# Films that contain indium: computed ionisation energy, electron affinity and band gap

Below are the ionisation energy, electron affinity and band gap of 15 films that contain indium. These were computed, not measured. We used PBE+D3(BJ) as run in VASP. The crystal structures had been relaxed with PBE before these calculations.

```
crystal            crystal structure                     film  ionisation energy (eV)  electron affinity (eV)  band gap (eV)
ZnIn2Se4(101)                  I-42m                    5.2 Å                     6.2                     4.8           1.38
InN(11-20)                  wurtzite                    7.2 Å                     5.3                     4.8           0.52
AlIn2SbAs2(11-20)               P3m1                    6.6 Å                     5.0                     4.5           0.51
ZnAlInO4(11-20)                  R3m                    8.2 Å                     6.1                     4.4           1.64
Al2InP3(010)                       –   12 Å, P at the surface                     5.5                     4.4           1.13
Al2GaInP4(010)                    Cm                    9.9 Å                     5.5                     4.4           1.13
InAs(110)                zinc blende                    6.5 Å                     4.9                     4.4           0.53
InAgSe2(110)                   I-42d                    6.6 Å                     5.7                     4.3           1.34
Al2InAsP2(010)                     –  12 Å, As at the surface                     5.3                     4.3           1.03
LiInO2(001)                 I4_1/amd                    9.5 Å                     5.2                     4.2           1.05
In5AsP4(100)                    Imm2                    8.5 Å                     5.2                     4.0           1.12
Al2Ga2InAs5(010)                  Cm                    8.2 Å                     5.1                     4.0           1.14
InCu3O2(0001)                   R-3m                   13.1 Å                     4.4                     3.9           0.43
Ga4InAs5(100)                   Imm2                    8.3 Å                     4.9                     3.9           1.04
Al4InAs2P3(010)                   Cm                    4.0 Å                     5.7                     3.7           2.03
```

The largest band gap belonged to Al4InAs2P3(010). It came to 2.03 eV. The smallest belonged to InCu3O2(0001), at 0.43 eV. We saw a tendency in the table. Where the band gap was larger, the ionisation energy was mostly higher too. The tendency failed for Al2Ga2InAs5(010) and InN(11-20). Al2Ga2InAs5(010) had a larger band gap (1.14 eV against 0.52 eV). But its ionisation energy of 5.1 eV was lower than the 5.3 eV of InN(11-20).